### Crystals that contain indium compared by formation energy and minimum direct gap

Using VASP at the PBEsol level, the formation energy and minimum direct gap were obtained for 9 crystals that contain indium. They are listed below.

| crystal | structure | formation energy (eV/atom) | minimum direct gap (eV) |
|---|---|---|---|
| AlIn5N6 | R3 | -0.252 | 0.26 |
| AlGa4InAs6 | P3m1 | -0.289 | 0.20 |
| Al3In2P5 | Imm2 | -0.420 | 1.53 |
| Ga6InN7 | R3m | -0.497 | 0.70 |
| InCd2AgS4 | Pmn2_1 | -0.525 | 0.70 |
| Y2Al2InN5 | R3m | -1.071 | 1.25 |
| AlIn3Cu4O8 | C2/m | -1.390 | 0.73 |
| Sc3InN4 | C2/c | -1.500 | 1.06 |
| LaV2InO8 | I-4m2 | -2.537 | 2.37 |

The formation energy tends to fall as the minimum direct gap rises. The tendency does not hold for Al3In2P5 and AlIn3Cu4O8. Although Al3In2P5 has the larger minimum direct gap of the two (1.53 eV, 0.73 eV), its formation energy of -0.420 eV/atom is higher than the -1.390 eV/atom of AlIn3Cu4O8. The formation energy ranges from -2.537 eV/atom for LaV2InO8 to -0.252 eV/atom for AlIn5N6.